The table lists the density and volume per atom of 9 crystals of space group R3m that contain tellurium, calculated with SevenNet-0+D3(BJ) in SevenNet. The mean atomic mass comes straight from the formula. It is not an output of the calculations.

```
crystal    density (g/cm³)  mean atomic mass (u)  volume per atom (Å³)
Bi2Te3                 7.9                 160.2                33.753
YBiTe3                 6.8                 136.1                33.312
BiSbTe3                7.3                 142.7                32.440
ZnCdTe2                5.7                 108.2                31.303
In4TeSeS2              5.3                  91.2                28.575
ZnCdTeSe               5.6                  96.1                28.380
Ga4TeSeS2              4.7                  68.7                24.035
Al4TeSeS2              3.3                  47.3                23.939
MoTeS                  6.9                  85.2                20.476
```

For Bi2Te3 the volume per atom is 33.753 Å³. No crystal in the table goes above that. For MoTeS it is 20.476 Å³, and none goes below. There is a trend here. As the mean atomic mass goes up, the volume per atom tends to go up too. Expect some exceptions.

Not every pair follows the trend. For BiSbTe3 the mean atomic mass is 142.7 u and the volume per atom is 32.440 Å³. For YBiTe3 they are 136.1 u and 33.312 Å³. So BiSbTe3 has the higher mean atomic mass, but its volume per atom is smaller. Here is a simple series: Al4TeSeS2 23.939 Å³, Ga4TeSeS2 24.035 Å³, In4TeSeS2 28.575 Å³. Going down the group, the volume per atom increases every time.